## Progress table: density of states near the Fermi level and mean nearest-neighbour distance of crystals of two elements

So far I have finished 12 crystals of two elements. The table shows their density of states near the Fermi level and mean nearest-neighbour distance, all calculated with LDA in the unnamed plane-wave code.

| crystal | DOS within 0.2 eV of the Fermi level (states/eV per atom) | mean nearest-neighbour distance (Å) |
|---|---|---|
| Ir5Ru (C2/m) | 0.83 | 2.6753 |
| TiAs (NiAs type) | 0.81 | 2.5536 |
| ZrNi5 (F-43m) | 1.11 | 2.4323 |
| Mn3Ir (P6_3/mmc) | 1.04 | 2.4121 |
| NiAs (NiAs type) | 0.55 | 2.3963 |
| Mn3Co4 (R-3m) | 1.56 | 2.3819 |
| TaC (P-62m) | 0.62 | 2.1407 |
| WB (I4_1/amd) | 0.30 | 2.0827 |
| WN (wurtzite) | 0.65 | 1.9740 |
| TiH2 (fluorite) | 0.56 | 1.8803 |
| SiC (R3m) | 0.13 | 1.8079 |
| CuC6 (P6/mmm) | 0.22 | 1.5437 |

Of the crystals in the table, Mn3Co4 has the highest density of states near the Fermi level (1.56 states/eV per atom) and SiC the lowest density of states near the Fermi level (0.13 states/eV per atom). As far as I can see, the mean nearest-neighbour distance tends to follow the density of states near the Fermi level: where the density of states near the Fermi level is higher, the mean nearest-neighbour distance is usually larger too. I note an exception in Mn3Co4 compared with TiAs: its density of states near the Fermi level is higher (1.56 states/eV per atom versus 0.81 states/eV per atom), while its mean nearest-neighbour distance is smaller (2.3819 Å versus 2.5536 Å). WN and NiAs break the tendency as well. In my results WN has the higher density of states near the Fermi level, 0.65 states/eV per atom against 0.55 states/eV per atom for NiAs, while its mean nearest-neighbour distance of 1.9740 Å is smaller than the 2.3963 Å I obtained for NiAs. The density of states near the Fermi level of NiAs, 0.55 states/eV per atom, is close to that of TiH2, 0.56 states/eV per atom. The mean nearest-neighbour distance is not, since I get 2.3963 Å and 1.8803 Å.